The table below lists the mean nearest-neighbour distance, density of states near the Fermi level and net spin moment per atom of 17 crystals that contain manganese, as calculated with r2SCAN in VASP.

```
crystal	structure	mean nearest-neighbour distance (Å)	DOS within 0.2 eV of the Fermi level (states/eV per atom)	net moment per atom (μB)
Mn2FeNiO6	R3	1.9256	0.231	1.200
MnCrTe2	P4/mmm	2.8976	0.280	2.250
TiMn2Ga5	I4/mmm	2.6199	0.333	0.745
Mn4Pt5	I4/mmm	2.7336	0.373	1.998
MnAu3	Cu3Au type	2.8964	0.382	1.177
MnCu2Sn	Cmcm	2.6709	0.400	0.993
MnFeNi3Pt3	P-4m2	2.5830	0.416	1.310
Mn2AlGaIn2	P4mm	2.6834	0.422	1.137
SrMnPb2	I4/mmm	3.1052	0.451	1.013
Y3MnO6	P-62m	2.0541	0.494	0.400
MnIn2	P4/mmm	2.8165	0.533	1.131
MnFe3	Cu3Au type	2.6244	0.627	3.030
MnNi3	I4/mmm	2.5048	0.631	1.403
MnFePt6	P4/mmm	2.7437	0.637	1.181
MnCoPt6	P4/mmm	2.7402	0.721	1.021
MnCo3	Cu3Au type	2.5521	0.748	2.258
MnNi6Pd	P4/mmm	2.5177	0.932	1.037
```

Of the crystals in the table, MnFe3 has the largest net spin moment per atom, at 3.030 μB, and Y3MnO6 the smallest, at 0.400 μB. In this table, the mean nearest-neighbour distance and the net spin moment per atom show no clear relation to each other. The mean nearest-neighbour distance hardly distinguishes MnFeNi3Pt3 (2.5830 Å) from MnFe3 (2.6244 Å). The net spin moment per atom, however, does: 1.310 μB for MnFeNi3Pt3, 3.030 μB for MnFe3.